Below are band gaps of 9 crystals that contain scandium. None of the values is measured. They were computed in FLEUR MaX-R8.1 with revPBE. All crystal structures come from an earlier relaxation with PBEsol. The mean atomic mass column needs no calculation. The formula alone fixes it.

```
crystal,structure,band gap (eV),mean atomic mass (u)
ScAl3N4,Pm-3m,2.106,22.7
ScAlN2,P4/mmm,0.731,25.0
Y2Sc3InN6,P3m1,0.479,42.6
ScInN2,P-4m2,1.351,46.9
LuScO3,R3m,2.958,53.6
ScAg,CsCl type,0.000,76.4
Sc3PbSe4,Pm-3m,0.000,82.2
Sc2Hf2Cu3Ag,I4mm,0.000,93.2
ScPbSe2,P4/mmm,0.000,102.5
```

The trend is negative. A larger band gap usually comes with a lower mean atomic mass. LuScO3 and ScAlN2 form an exception. LuScO3 has a larger band gap (2.958 eV against 0.731 eV). Its mean atomic mass is higher all the same (53.6 u against 25.0 u). With revPBE, calculated band gaps tend to fall below measured values.